We calculated the minimum direct gaps of 10 crystals that contain sulfur with G0W0@PBE, using ABINIT 10.8.3, and collected the results in the table below. The geometries come from an earlier relaxation with PBE+D3(BJ). Unlike the other columns, the mean atomic mass is simply worked out from the formula.

```
crystal           minimum direct gap (eV)  mean atomic mass (u)
Sb2S3 (P-3m1)                        0.56                  67.9
HfPtSe2S2 (Pm)                       1.39                  99.3
Mo2Se3S (P3m1)                       1.60                  76.8
TiSnS4 (P3m1)                        1.64                  49.1
GeSnS4 (P2/m)                        1.67                  53.3
GeS2 (CdI2 type)                     1.91                  45.6
GeS2 (P4_2/nmc)                      2.34                  45.6
SeS2 (C2)                            2.40                  47.7
SnS2 (CdI2 type)                     2.59                  60.9
SiS2 (CdI2 type)                     3.01                  30.7
```

On the whole, the minimum direct gap goes down as the mean atomic mass goes up: where the mean atomic mass is higher, the minimum direct gap is mostly smaller. The trend does not hold for SnS2 and GeS2 (CdI2 type). The mean atomic mass is 60.9 u for SnS2 and 45.6 u for GeS2 (CdI2 type), while the minimum direct gap is 2.59 eV for SnS2, which is larger than the 1.91 eV of GeS2 (CdI2 type).